Notes on crystals with the half-Heusler structure: band gap and lattice parameter a

We look at 15 crystals with the half-Heusler structure in this table. The band gap and lattice parameter a were calculated with r2SCAN+rVV10, using VASP. The mean atomic mass is listed for comparison. It is worked out from the formula alone.

```
crystal  mean atomic mass (u)  band gap (eV)  a (Å)
NaZnN                      34          0.000   5.25
ZnAgN                      62          0.000   5.41
RuWSi                     104          0.000   5.79
ZnCuN                      48          0.000   5.06
ScPdSn                     90          0.000   6.36
YPdSn                     105          0.000   6.59
LaPdSn                    121          0.000   6.83
LiCdAs                     65          0.429   6.26
NbFeSb                     90          0.752   5.91
TiPdGe                     76          0.758   5.91
NbCoSi                     60          1.080   5.59
TaFeSb                    120          1.085   5.91
LiCdP                      50          1.105   6.08
TaCoSi                     89          1.441   5.58
TiCoAs                     61          1.454   5.56
```

LaPdSn has the largest lattice parameter a in the table, at 6.83 Å. ZnCuN has the smallest lattice parameter a, at 5.06 Å. Compare the lattice parameter a with the mean atomic mass. On the whole, a larger lattice parameter a comes with a higher mean atomic mass. The tendency does not always hold. For LiCdP the lattice parameter a is 6.08 Å, for TaCoSi it is 5.58 Å. The mean atomic mass of LiCdP is 50 u, which is lower than the 89 u of TaCoSi.